### Band gap, ionisation energy and mean nearest-neighbour distance across films that contain gallium

I ran PBEsol calculations in VASP 6.6.1 for 10 films that contain gallium. The table gives their band gap, ionisation energy and mean nearest-neighbour distance.

```
crystal            crystal structure    film  band gap (eV)  ionisation energy (eV)  mean nearest-neighbour distance (Å)
AlGa2InSb4(11-20)               P3m1   6.6 Å            0.5                    4.96                                2.667
Al3GaSb3P(010)                    Cm  10.6 Å            0.5                    4.91                                2.502
Sr3GaN3(0001)                 P6_3/m   5.4 Å            0.8                    3.38                                2.184
GaIn2As2P(010)                    Cm   8.3 Å            1.1                    5.05                                2.444
Ga3AsP2(100)                  Cmc2_1  17.5 Å            1.2                    5.11                                2.351
Al2Ga2GeO8(001)                 C2/m   7.6 Å            1.3                    6.75                                1.819
AlGaB2N4(010)                     Cm   4.2 Å            1.5                    5.47                                1.573
GaBN2(11-20)                    P3m1   4.3 Å            1.5                    5.23                                1.583
GaN(10-10)                  wurtzite  13.8 Å            1.6                    5.76                                1.901
Al3GaS6(010)                      Cm   5.4 Å            1.7                    5.90                                2.228
```

With 4.96 eV and 5.05 eV, AlGa2InSb4(11-20) and GaIn2As2P(010) are close in ionisation energy. In band gap they are not, at 0.5 eV against 1.1 eV. Crystals with a higher ionisation energy mostly have a larger band gap as well. It is a tendency, not a strict rule. Al2Ga2GeO8(001) is one case that doesn't fit. Its ionisation energy of 6.75 eV is higher than the 5.76 eV of GaN(10-10). Its band gap of 1.3 eV is smaller than the 1.6 eV of GaN(10-10).